A look at defect formation energy, outward shift of the neighbours and maximum shift of a host atom in point defects in crystals that contain oxygen

Here are 11 point defects in crystals that contain oxygen, each with its defect formation energy, outward shift of the neighbours and maximum shift of a host atom. The numbers come from calculations with PET-OMat-S, run in UPET.

| crystal | crystal structure | defect | defect formation energy (eV) | mean outward shift of neighbours (Å) | max. shift of a host atom (Å) |
|---|---|---|---|---|---|
| BeO | P4_2/mnm | O vacancy, cell of 31 atoms | 1.821 | 0.0 | 0.065 |
| Ba3Sc2HfO9 | P-3m1 | Hf-on-Sc antisite, cell of 30 atoms | −2.931 | 0.0 | 0.032 |
| ZrHfO4 | P-4m2 | Hf-on-Zr antisite, cell of 24 atoms | −0.271 | 0.0 | 0.017 |
| Li3Zn2SbO6 | C2/m | Li-on-Zn antisite, cell of 36 atoms | −0.523 | 0.0 | 0.248 |
| Al2CuO4 | Imma | Cu vacancy, cell of 27 atoms | 1.142 | 0.1 | 0.160 |
| Ba2ZrTiO6 | Fm-3m | Ti vacancy, cell of 39 atoms | 14.758 | 0.1 | 0.121 |
| KLaTi2O6 | P4/mmm | Ti vacancy, cell of 39 atoms | 14.127 | 0.1 | 0.253 |
| HfSiO4 | I4_1/amd | Hf vacancy, cell of 35 atoms | 17.906 | 0.1 | 0.195 |
| SrO | rock salt | Sr vacancy, cell of 31 atoms | 7.308 | 0.2 | 0.191 |
| HfO2 | – | Hf vacancy, sheet, cell of 35 atoms | 15.843 | 0.2 | 0.193 |
| ScAlCu2O4 | P2/m | Al vacancy, cell of 31 atoms | 7.941 | 0.3 | 0.389 |

Of all the crystals here, the Hf vacancy in HfSiO4 has the highest defect formation energy, at 17.906 eV. The Hf-on-Sc antisite in Ba3Sc2HfO9 has the lowest, at −2.931 eV. As a rule, the defect formation energy is higher where the outward shift of the neighbours is larger. The Al vacancy in ScAlCu2O4 and the Hf vacancy in HfSiO4 break the pattern. The outward shift of the neighbours of the Al vacancy in ScAlCu2O4, 0.3 Å, is larger than the 0.1 Å of the Hf vacancy in HfSiO4. Even so, its defect formation energy is lower: 7.941 eV against 17.906 eV. A similar case involves the Sr vacancy in SrO and the Ti vacancy in Ba2ZrTiO6. Here the Sr vacancy in SrO has the larger outward shift of the neighbours of the two, 0.2 Å compared with 0.1 Å. But its defect formation energy, 7.308 eV, is lower than the 14.758 eV found for the Ti vacancy in Ba2ZrTiO6. These are neutral defects. The energies take the pure elements as the source and sink of atoms.